Computed mean nearest-neighbour distance and density across crystals of four elements

We report the mean nearest-neighbour distance and density of 12 crystals of four elements, calculated at the MACE-MPA-0 level with MACE. Mean atomic masses follow directly from the chemical formulae and were not computed.

```
crystal,structure,mean nearest-neighbour distance (Å),density (g/cm³),mean atomic mass (u)
MnFeCo3Pd3,P4mm,2.553,9.43,76
AlNi2AuSb2,R3m,2.569,8.83,97
CaMg2Hg3O6,C2/m,2.062,7.18,66
ZrCd2SiO6,Fm-3m,2.007,6.32,44
InCuSO,Pmm2,2.170,5.29,57
Zr2TiSnO8,Pmma,2.055,5.27,40
ZrTiSi3Ge,C2,2.631,5.22,49
Sr2TiVO6,P4/mmm,2.122,5.06,37
Ga6SbAsP4,Pm,2.411,4.52,62
AlGaB2N4,Cm,1.673,4.31,22
ZrHfTi2S8,Cmm2,2.410,4.04,52
Mg3FeSi2O8,Pmc2_1,1.777,3.38,22
```

A larger mean nearest-neighbour distance mostly goes with a higher mean atomic mass, though not in every case. This does not hold for ZrTiSi3Ge and CaMg2Hg3O6: ZrTiSi3Ge has the larger mean nearest-neighbour distance (2.631 Å against 2.062 Å), but its mean atomic mass is lower (49 u against 66 u). The trend is also broken by Sr2TiVO6, whose mean nearest-neighbour distance (2.122 Å) is larger than that of ZrCd2SiO6 (2.007 Å) but whose mean atomic mass (37 u) is lower than the 44 u found for ZrCd2SiO6. Across the set, mean nearest-neighbour distance spans 1.673 Å (AlGaB2N4) to 2.631 Å (ZrTiSi3Ge).